Listed below are the elastic constant C11 and Debye temperature of 9 crystals of two elements. All values were calculated with r2SCAN+SOC using the unnamed plane-wave code.

| crystal | C11 (GPa) | elastic Debye temperature (K) |
|---|---|---|
| NbN (rock salt) | 678.10 | 593.9 |
| MoO3 (ReO3 type) | 587.52 | 734.5 |
| RuSi (CsCl type) | 554.84 | 543.6 |
| NbZn2 (cubic Laves) | 292.93 | 456.6 |
| SnS (rock salt) | 144.15 | 291.5 |
| SnSe (rock salt) | 136.31 | 253.0 |
| SnTe (rock salt) | 124.31 | 224.9 |
| CdSe (wurtzite) | 72.36 | 180.0 |
| CdTe (wurtzite) | 58.87 | 158.1 |

The highest Debye temperature in the table is found for MoO3 (734.5 K), the lowest for CdTe (158.1 K). Where the elastic constant C11 is higher, the Debye temperature is usually higher too.

This does not hold for NbN and MoO3. The elastic constant C11 of NbN is higher, 678.10 GPa against 587.52 GPa, while its Debye temperature is lower, 593.9 K against 734.5 K. The 3 crystals that contain tin have a mean Debye temperature of 256.5 K, the others one of 444.4 K. Along SnS 291.5 K, SnSe 253.0 K, SnTe 224.9 K, where only one element changes down a group, the Debye temperature decreases at every step.